This table holds calculated volume per atom and density for 8 crystals of space group P4mm that contain selenium. The calculations used PBE and were run in VASP 6.6.1. The atomic mass column is taken from the formula. It was not calculated.

\begin{tabular}{lrrr}
\hline
crystal & volume per atom (Å³) & mean atomic mass (u) & density (g/cm³) \\
\hline
Zr3W4Se & 18.7 & 136.0 & 12.05 \\
In3Se & 26.1 & 105.9 & 6.73 \\
GeSn3Se & 29.4 & 101.5 & 5.74 \\
Ga2GeTeSe & 25.0 & 83.7 & 5.56 \\
AgSn2SeI3 & 39.4 & 115.0 & 4.84 \\
GaAsSe3 & 26.6 & 76.3 & 4.76 \\
Be3Te2Se & 23.8 & 60.2 & 4.20 \\
Li3SeF & 20.9 & 23.8 & 1.88 \\
\hline
\end{tabular}

Crystals with a higher mean atomic mass mostly have a higher density as well. AgSn2SeI3 and GeSn3Se go against this tendency. AgSn2SeI3 has the higher mean atomic mass of the two (115.0 u against 101.5 u). Yet its density is lower: 4.84 g/cm³ against 5.74 g/cm³. The volume per atom of AgSn2SeI3 is 39.4 Å³, against 29.4 Å³ for GeSn3Se. This explains why AgSn2SeI3 is less dense despite its heavier atoms. Density is mean atomic mass over volume per atom.